The table below lists the mean nearest-neighbour distance, density and band gap of 9 crystals that contain indium, calculated with PBE+D3(BJ) in GPAW. The mean atomic mass in the table is not a result of the calculations but follows directly from the formula.

| crystal | structure | mean nearest-neighbour distance (Å) | mean atomic mass (u) | density (g/cm³) | band gap (eV) |
|---|---|---|---|---|---|
| InSbTe2Se | Cm | 2.86 | 114.15 | 6.505 | 0.00 |
| In2PI | P3m1 | 2.86 | 96.88 | 5.653 | 0.00 |
| In4Cu3Sn | P4mm | 2.82 | 96.08 | 8.303 | 0.00 |
| In4SbAsP2 | Pm | 2.60 | 89.74 | 5.241 | 0.00 |
| In6SbAs2P3 | P31m | 2.59 | 87.79 | 5.241 | 0.00 |
| Ga3InSe4 | P1 | 2.51 | 79.98 | 5.581 | 0.66 |
| GaInAs2 | R3m | 2.51 | 83.60 | 5.388 | 0.00 |
| AlGaIn2O6 | R3 | 1.99 | 42.23 | 6.329 | 2.00 |
| AlInO3 | R32 | 1.98 | 37.96 | 5.877 | 2.49 |

The table suggests that the mean nearest-neighbour distance generally follows the mean atomic mass: crystals whose mean atomic mass is higher mostly have a mean nearest-neighbour distance that is larger too.